# Calculated effective hole mass, mean nearest-neighbour distance and effective electron mass of crystals of space group P4/mmm

Calculated effective hole mass, mean nearest-neighbour distance and effective electron mass are given below for 9 crystals of space group P4/mmm. All values were obtained with PBE+D3(BJ) using VASP.

| crystal | hole mass (mₑ) | mean nearest-neighbour distance (Å) | electron mass (mₑ) |
|---|---|---|---|
| CsRbSn2Br6 | 0.040 | 3.13 | 0.1 |
| CsPbI2Cl | 0.146 | 3.24 | 0.2 |
| CsPbICl2 | 0.168 | 3.14 | 0.2 |
| CsPbBr2Cl | 0.158 | 3.14 | 0.2 |
| K4SrSe2F2 | 2.316 | 2.76 | 0.4 |
| NaLiH2 | 0.665 | 2.19 | 0.5 |
| Na2CaH2Cl2 | 1.103 | 2.51 | 0.6 |
| Na3HI2 | 1.380 | 2.63 | 0.6 |
| Cs2CaH2Cl2 | 3.317 | 2.75 | 1.1 |

- The effective electron mass and the mean nearest-neighbour distance tend to move in opposite directions across the table.
- The tendency does not hold for Cs2CaH2Cl2 and NaLiH2. Although Cs2CaH2Cl2 has a larger mean nearest-neighbour distance (2.75 Å, against 2.19 Å for NaLiH2), its effective electron mass of 1.1 mₑ is larger than the 0.5 mₑ of NaLiH2.
- K4SrSe2F2 and Cs2CaH2Cl2 have almost the same mean nearest-neighbour distance (2.76 Å and 2.75 Å) but clearly different values of effective electron mass (0.4 mₑ and 1.1 mₑ).